**Computed change in volume per atom, substitution energy and distance to the site's neighbours of point defects in crystals that contain zinc**

The following table reports calculated values of the change in volume per atom, substitution energy and distance to the site's neighbours for 15 point defects in crystals that contain zinc, obtained at the SevenNet-0+D3(BJ) level in SevenNet 0.13.0.

```
crystal,crystal structure,defect,change in volume (%),substitution energy (eV),mean distance to neighbours (Å)
Mg6ZnCdO8,P4/mmm,"P-doped, cell of 32 atoms",7.9,6.7,2.53
HfZn2O4,spinel,"P-doped, cell of 28 atoms",3.9,5.3,2.41
MgZn3O4,P3m1,"P-doped, cell of 32 atoms",3.3,4.3,2.24
ZnCdSiO4,I2_12_12_1,"P-doped, cell of 28 atoms",3.3,4.5,2.22
InGaZnO4,R3m,"F-doped, cell of 28 atoms",2.0,0.0,2.31
ZnCd5Se6,R3,"Bi-doped, cell of 24 atoms",1.8,1.0,2.83
Mg2ZnO3,Immm,"H-doped, cell of 30 atoms",1.0,5.1,2.15
Mg5ZnO6,Cmmm,"Na-doped, cell of 48 atoms",0.9,2.7,2.23
Zn2CdHgS4,P3m1,"Al-doped, cell of 32 atoms",0.3,-0.7,2.30
ZnCdTe2,P3m1,"Al-doped, cell of 36 atoms",0.2,0.0,2.66
MgZnSi2O6,R3,"Ga-doped, cell of 40 atoms",-0.1,0.7,1.92
Zn2SeS,P3m1,"Cl-doped, cell of 32 atoms",-0.1,-0.2,2.55
MgZnO2,P-4m2,"Cu-doped, +2% biaxial strain in the (001) plane, cell of 32 atoms",-0.3,5.0,2.01
ZrZnO3,R3c,"Al-doped, cell of 40 atoms",-0.7,-3.1,1.89
Zn5CdTe5S,P3m1,"Al-doped, cell of 48 atoms",-0.7,-0.4,2.63
```

In most of these crystals a higher substitution energy is matched by a larger change in volume per atom, although this holds as a tendency rather than a rule. One pair that goes against it is Cu-doped MgZnO2 and F-doped InGaZnO4. Although Cu-doped MgZnO2 has the higher substitution energy, 5.0 eV compared with 0.0 eV, its change in volume per atom of -0.3 % is smaller than the 2.0 % of F-doped InGaZnO4. Averaged over the 6 crystals that contain magnesium, the substitution energy is 4.1 eV, while the other crystals average 0.7 eV. Al-doped ZrZnO3 has the lowest substitution energy in the table, -3.1 eV, whereas that of P-doped Mg6ZnCdO8, 6.7 eV, is the highest.